**Maximum zone-centre phonon frequency without LO shift and density of states near the Fermi level calculated for crystals of the CsCl type**

The following table reports calculated maximum zone-centre phonon frequency without LO shift and density of states near the Fermi level for 10 crystals of the CsCl type, obtained with PBEsol in GPAW 26.7.0.

```
crystal	max. phonon at Γ, no LO shift (cm⁻¹)	DOS within 0.2 eV of the Fermi level (states/eV per atom)
BeNi	501	0.47
MnW	151	1.50
SrLi	232	1.00
ScV	242	1.20
LiAu	354	0.25
AgW	159	1.21
AlCu	254	0.32
NiHg	186	0.61
LiCd	318	0.30
MnAl	347	1.01
```

Of all entries, the density of states near the Fermi level is highest for MnW, at 1.50 states/eV per atom, and lowest for LiAu, at 0.25 states/eV per atom. For the majority of entries, a crystal whose maximum zone-centre phonon frequency without LO shift is higher than that of another has a lower density of states near the Fermi level. Comparing BeNi and LiCd shows a deviation from this behaviour, since BeNi combines a higher maximum zone-centre phonon frequency without LO shift (501 cm⁻¹ against 318 cm⁻¹) with a density of states near the Fermi level that is higher (0.47 states/eV per atom against 0.30 states/eV per atom). A similar inversion also appears for ScV relative to NiHg: its maximum zone-centre phonon frequency without LO shift is higher (242 cm⁻¹ against 186 cm⁻¹), while its density of states near the Fermi level of 1.20 states/eV per atom is higher than the value of 0.61 states/eV per atom obtained for NiHg. Separating the 3 crystals that contain lithium from the rest gives mean values of the density of states near the Fermi level of 0.52 states/eV per atom and 0.90 states/eV per atom, respectively.